Listed below are 7 crystals of space group P-3m1 together with their elastic constants C33, as calculated in the unnamed code at the rVV10 level. Unlike the other columns, the mean atomic mass is fixed by the formula and was not computed.

```
crystal	C33 (GPa)	mean atomic mass (u)
Al2PN	345	24.7
Co2CCl2	62	40.2
WMoS4	57	68.0
WMoSe4	56	99.3
MoTeSe	52	100.8
WMoTe4	50	131.7
PtTeSe	47	133.9
```

The highest elastic constant C33 in the table belongs to Al2PN, at 345 GPa, and the lowest to PtTeSe, at 47 GPa. Sorting the crystals by mean atomic mass gives exactly the reverse of the order by elastic constant C33, without exception.